Defect formation energy, maximum shift of a host atom and outward shift of the neighbours of gallium vacancies in crystals that contain phosphorus

The table below lists the defect formation energy, maximum shift of a host atom and outward shift of the neighbours of 12 gallium vacancies in crystals that contain phosphorus, all calculated with MACE-MPA-0 in MACE 0.3.16.

```
crystal,crystal structure,defect,defect formation energy (eV),max. shift of a host atom (Å),mean outward shift of neighbours (Å)
Ga2In3As3P2,R3m,"Ga vacancy (next to 1 As and 3 P), cell of 29 atoms",2.5,2.19,-0.567
Ga6Sb3AsP2,Pm,"Ga vacancy (site 1 of 6), cell of 23 atoms",1.3,0.39,-0.273
AlGa4As4P,R3m,"Ga vacancy (site 3 of 4), cell of 29 atoms",2.7,0.29,-0.257
Al2GaAs2P,Imm2,"Ga vacancy, cell of 29 atoms",3.3,0.38,-0.206
Ga2AsP,R3m,"Ga vacancy (next to 1 As and 3 P), cell of 31 atoms",2.8,0.35,-0.180
Ga3InAs2P2,Pmm2,"Ga vacancy (next to 2 As and 2 P), +1% biaxial strain in the (001) plane, cell of 31 atoms",2.6,0.28,-0.176
GaInAsP,Pm,"Ga vacancy (site 3 of 3), cell of 23 atoms",2.8,0.30,-0.155
GaAlP2,P3m1,"Ga vacancy (site 2 of 2), cell of 31 atoms",3.1,0.15,-0.148
Al3Ga2P5,Cm,"Ga vacancy (site 1 of 2), cell of 29 atoms",2.8,0.14,-0.123
Ga4InP5,R3m,"Ga vacancy (site 3 of 4), cell of 29 atoms",3.0,0.17,-0.109
GaIn3P4,P-4m2,"Ga vacancy, +1.6% biaxial strain in the (001) plane, cell of 31 atoms",2.8,0.14,-0.095
Al2Ga4PN5,P3m1,"Ga vacancy (site 2 of 4), cell of 35 atoms",3.8,0.16,0.152
```

If we order the crystals by maximum shift of a host atom, the outward shift of the neighbours mostly decreases along the list, so a larger maximum shift of a host atom tends to come with a smaller outward shift of the neighbours. The Ga vacancy in Al2Ga4PN5 and the Ga vacancy in Al3Ga2P5 go against this tendency. The Ga vacancy in Al2Ga4PN5 has the larger maximum shift of a host atom (0.16 Å against 0.14 Å), yet its outward shift of the neighbours is larger: 0.152 Å against -0.123 Å.

We treat the defects as neutral and take their energies for atoms exchanged with the pure elements.